### A table of formation energy and density of states near the Fermi level for crystals of space group P6_3/mmc

The table lists the formation energy and density of states near the Fermi level of 10 crystals of space group P6_3/mmc, calculated with PBEsol in GPAW 26.7.0. The mean atomic mass is not a calculated result but follows directly from the chemical formula.

| crystal | formation energy (eV/atom) | mean atomic mass (u) | DOS within 0.2 eV of the Fermi level (states/eV per atom) |
|---|---|---|---|
| PdIrGe | -0.12 | 124 | 0.54 |
| CoPtSi | -0.47 | 94 | 0.58 |
| Zr2TaC | -0.33 | 94 | 0.92 |
| Mg3Pt2 | -0.51 | 93 | 0.41 |
| CsScBr3 | -1.87 | 84 | 0.45 |
| Mg2PtSi | -0.63 | 68 | 0.24 |
| Co3Ni | -0.02 | 59 | 0.66 |
| BaTiS3 | -1.74 | 56 | 0.26 |
| CoSiGe | 0.11 | 53 | 0.60 |
| ZrTi2C | -0.49 | 50 | 0.66 |

Among these crystals, the density of states near the Fermi level is highest for Zr2TaC (0.92 states/eV per atom) and lowest for Mg2PtSi (0.24 states/eV per atom). Crystals with a higher formation energy tend to have a higher density of states near the Fermi level as well. Compared with ZrTi2C, PdIrGe has a higher formation energy (-0.12 eV/atom against -0.49 eV/atom) but a lower density of states near the Fermi level (0.54 states/eV per atom against 0.66 states/eV per atom), contrary to the trend.